# Crystals that contain palladium: Debye temperature, bulk modulus and minimum optical phonon frequency

For 17 crystals that contain palladium, we compute the Debye temperature, bulk modulus and minimum optical phonon frequency with PET-OMat-S, using UPET, and collect the results in the table below.

```
crystal             elastic Debye temperature (K)  bulk modulus (GPa)  min. optical phonon at Γ (cm⁻¹)
Ni3PdPt4 (P4mm)                               298                 213                               85
V4Pd5Pt3 (C2)                                 354                 199                               87
Ta2Ni5Pd5 (Pmmm)                              358                 188                               66
CoPdSi2 (P2_1)                                388                 182                               97
FeCoNiPd (Pmmm)                               427                 179                              137
Fe2CoPd (Pmmm)                                337                 172                              135
FePdRh2 (P4mm)                                387                 170                               97
Pd5RuGe3 (Amm2)                               256                 155                               34
MnCoNi3Pd3 (P-4m2)                            378                 155                              106
InFePd6 (P4/mmm)                              290                 146                               93
Co2PdIrGe4 (Pm)                               321                 144                               81
Fe2CoPd3 (Amm2)                               302                 142                               61
InAuPd2 (P4/mmm)                              251                 136                               91
MnCoNiPd (Pmmm)                               411                 134                              143
AgPd3Sn (R3m)                                 143                 100                               34
Lu2Pd2Si (P4/mbm)                             221                  97                               19
SrPd2O6 (P-31m)                               347                  87                              111
```

Crystals with a higher minimum optical phonon frequency tend to have a higher Debye temperature as well. Compared with Ta2Ni5Pd5, InFePd6 goes against the trend. It has a higher minimum optical phonon frequency, 93 cm⁻¹ instead of 66 cm⁻¹, and still its Debye temperature of 290 K is lower than the 358 K of Ta2Ni5Pd5.

InAuPd2 and Fe2CoPd3 also break the trend. The minimum optical phonon frequency of InAuPd2 is higher (91 cm⁻¹ versus 61 cm⁻¹), yet InAuPd2 has a lower Debye temperature, 251 K against 302 K. The highest minimum optical phonon frequency we find is that of MnCoNiPd, 143 cm⁻¹, and the lowest minimum optical phonon frequency is that of Lu2Pd2Si, 19 cm⁻¹. For the minimum optical phonon frequency, we find a mean of 109 cm⁻¹ among the 7 crystals that contain cobalt and a mean of 72 cm⁻¹ among the others.